For 9 crystals that contain oxygen, I calculated the formation energy and band gap with PBE in CP2K. The results are in the table below. I should add that these calculations say nothing about whether every one of these crystals can be made. Some are known only on paper.

| crystal | structure | formation energy (eV/atom) | band gap (eV) |
|---|---|---|---|
| Ca3SiO5 | R3m | −2.99 | 3.364 |
| Sr7CaTi8O24 | Pm-3m | −3.15 | 1.772 |
| Hf3SnO8 | P4/mmm | −2.93 | 1.558 |
| La2LuAlO6 | P4/mmm | −3.10 | 1.147 |
| HfTiAlCuO6 | R3 | −2.65 | 1.057 |
| Sr2TiZnO6 | P4/mmm | −2.29 | 0.000 |
| ZrO | rock salt | −2.28 | 0.000 |
| Zn2HgO3 | P3m1 | −0.95 | 0.000 |
| ZrHfNO | R3m | −2.12 | 0.000 |

The formation energy and the band gap tend to move in opposite directions: crystals with a higher formation energy mostly show a smaller band gap. This does not hold for Ca3SiO5 and Sr7CaTi8O24. The formation energy of Ca3SiO5 is higher, at −2.99 eV/atom against −3.15 eV/atom, but its band gap is larger, at 3.364 eV against 1.772 eV.